# Shear modulus, transverse speed of sound and longitudinal speed of sound of crystals of space group P2_1: calculated values

The table below gives the shear modulus, transverse speed of sound and longitudinal speed of sound of 9 crystals of space group P2_1, calculated with PET-OMat-S in UPET. Please bear in mind that some of these crystals exist only on paper, and calculations of this kind cannot show whether all of them can be made.

```json
[
  {"crystal": "Pd4Si3Ge", "shear modulus (GPa)": 46.7, "transverse speed of sound (km/s)": 2.443, "longitudinal speed of sound (km/s)": 5.04},
  {"crystal": "InCo2Sb", "shear modulus (GPa)": 44.2, "transverse speed of sound (km/s)": 2.182, "longitudinal speed of sound (km/s)": 4.29},
  {"crystal": "GaRu2Bi", "shear modulus (GPa)": 40.5, "transverse speed of sound (km/s)": 1.862, "longitudinal speed of sound (km/s)": 4.04},
  {"crystal": "Pd2Sb2PI", "shear modulus (GPa)": 24.9, "transverse speed of sound (km/s)": 1.826, "longitudinal speed of sound (km/s)": 3.86},
  {"crystal": "Pd2Sb2PBr", "shear modulus (GPa)": 24.1, "transverse speed of sound (km/s)": 1.824, "longitudinal speed of sound (km/s)": 3.96},
  {"crystal": "Pd2Sb2PCl", "shear modulus (GPa)": 19.8, "transverse speed of sound (km/s)": 1.697, "longitudinal speed of sound (km/s)": 3.84},
  {"crystal": "AlInAg2Se4", "shear modulus (GPa)": 13.1, "transverse speed of sound (km/s)": 1.607, "longitudinal speed of sound (km/s)": 3.39},
  {"crystal": "Pt2Bi3P", "shear modulus (GPa)": 25.4, "transverse speed of sound (km/s)": 1.444, "longitudinal speed of sound (km/s)": 3.17},
  {"crystal": "AgBiP2Se6", "shear modulus (GPa)": 6.5, "transverse speed of sound (km/s)": 1.161, "longitudinal speed of sound (km/s)": 2.15}
]
```

There is a general tendency for the longitudinal speed of sound to be higher where the transverse speed of sound is higher. An exception can be seen in Pd2Sb2PI, whose transverse speed of sound (1.826 km/s) is higher than that of Pd2Sb2PBr (1.824 km/s), while its longitudinal speed of sound (3.86 km/s) is lower than that of Pd2Sb2PBr (3.96 km/s). The series Pd2Sb2PCl 1.697 km/s, Pd2Sb2PBr 1.824 km/s, Pd2Sb2PI 1.826 km/s varies a single element down its group, and the transverse speed of sound grows with each step. Of the crystals in the table, Pd4Si3Ge has the highest transverse speed of sound, at 2.443 km/s, and AgBiP2Se6 has the lowest transverse speed of sound, at 1.161 km/s.